Table of nitrogen vacancies in crystals that contain nitrogen with their computed outward shift of the neighbours, defect formation energy and maximum shift of a host atom

Let's start with the table. It holds the outward shift of the neighbours, defect formation energy and maximum shift of a host atom of 15 nitrogen vacancies in crystals that contain nitrogen, all computed with PET-OMAD-S in UPET.

| crystal | crystal structure | defect | mean outward shift of neighbours (Å) | defect formation energy (eV) | max. shift of a host atom (Å) |
|---|---|---|---|---|---|
| AlIn3PN3 | Pm | N vacancy (site 1 of 3), cell of 31 atoms | 0.196 | 1.7 | 0.504 |
| AlGa3P2N2 | P3m1 | N vacancy (next to 4 Ga), cell of 31 atoms | -0.054 | 2.1 | 0.486 |
| ZrTi2N3 | I4/mmm | N vacancy (next to 5 Ti and 1 Zr), cell of 29 atoms | 0.082 | 2.9 | 0.103 |
| Nb2CN | Pmmn | N vacancy, cell of 31 atoms | -0.034 | 1.4 | 0.087 |
| TaMo2N3 | Pmm2 | N vacancy (site 3 of 4), cell of 23 atoms | -0.016 | 1.8 | 0.085 |
| ZrHf3Ti2N6 | C2/m | N vacancy (next to 3 Hf, 1 Ti and 2 Zr), cell of 23 atoms | 0.030 | 3.3 | 0.083 |
| Sc2AlGaN4 | R3m | N vacancy (next to 3 Al and 3 Ga), cell of 31 atoms | 0.039 | 2.6 | 0.076 |
| HfTi2CN2 | P3m1 | N vacancy (next to 3 Hf and 3 Ti), cell of 23 atoms | 0.048 | 3.4 | 0.076 |
| TiTaCN | R3m | N vacancy, cell of 27 atoms | 0.031 | 2.3 | 0.075 |
| MgSnN2 | P-6m2 | N vacancy (next to 2 Mg and 3 Sn), cell of 31 atoms | -0.009 | 0.8 | 0.069 |
| Zr2HfCN2 | P3m1 | N vacancy (next to 6 Zr), cell of 23 atoms | 0.054 | 3.6 | 0.059 |
| Zr2Hf2N3 | R3m | N vacancy (next to 3 Hf and 3 Zr), cell of 27 atoms | 0.033 | 3.3 | 0.049 |
| ZrHfN2 | I4_1/amd | N vacancy, cell of 31 atoms | 0.032 | 3.3 | 0.047 |
| Zr3Hf2N5 | R-3m | N vacancy (next to 6 Hf), cell of 29 atoms | 0.024 | 3.5 | 0.032 |
| TaNb3N4 | Pmm2 | N vacancy (next to 4 Nb and 2 Ta), cell of 31 atoms | 0.006 | 3.9 | 0.015 |

If you sort by defect formation energy, the maximum shift of a host atom tends to drop as you go along. It is a tendency, not a strict rule. One pair that breaks the pattern is the N vacancy in ZrTi2N3 and the N vacancy in MgSnN2. The defect formation energy of the N vacancy in ZrTi2N3 is 2.9 eV and that of the N vacancy in MgSnN2 is 0.8 eV, yet the maximum shift of a host atom of the N vacancy in ZrTi2N3, 0.103 Å, is larger than the 0.069 Å of the N vacancy in MgSnN2. Averaged over the 6 crystals that contain hafnium, the defect formation energy is 3.4 eV. Over the remaining crystals it is 2.2 eV. The defect formation energy is highest for the N vacancy in TaNb3N4 (3.9 eV) and lowest for the N vacancy in MgSnN2 (0.8 eV).

The energies refer to neutral defects, where atoms are exchanged with the pure elements.